For 7 point defects in crystals that contain titanium, we calculated the density of states near the Fermi level and distance to the site's neighbours with PBEsol, using the unnamed code, and gathered the results in the table.

```
crystal   crystal structure                      defect  DOS within 0.4 eV of the Fermi level (states/eV per atom)  mean distance to neighbours (Å)
Ti                      hcp  Mg-doped, cell of 36 atoms                                                       1.25                             2.90
TiAl3                I4/mmm   V-doped, cell of 36 atoms                                                       0.44                             2.78
TiSi2                P6_222  Zr-doped, cell of 27 atoms                                                       0.42                             2.73
Ti3PtSi4                 Pm   W-doped, cell of 32 atoms                                                       0.61                             2.59
TiB2                 P6/mmm  Mn-doped, cell of 54 atoms                                                       0.19                             2.35
Hf2TiN3              P2_1/m                      25% Zr                                                       0.35                             2.26
Hf3TiN4                C2/m   B-doped, cell of 48 atoms                                                       0.34                             2.22
```

A higher density of states near the Fermi level mostly comes with a larger distance to the site's neighbours. Not every crystal fits. W-doped Ti3PtSi4 has a density of states near the Fermi level of 0.61 states/eV per atom and V-doped TiAl3 one of 0.44 states/eV per atom, so the density of states near the Fermi level of W-doped Ti3PtSi4 is higher. Yet the distance to the site's neighbours of W-doped Ti3PtSi4 is smaller: 2.59 Å against 2.78 Å. No crystal in the table exceeds the distance to the site's neighbours of Mg-doped Ti, at 2.90 Å, and none falls below that of B-doped Hf3TiN4, at 2.22 Å.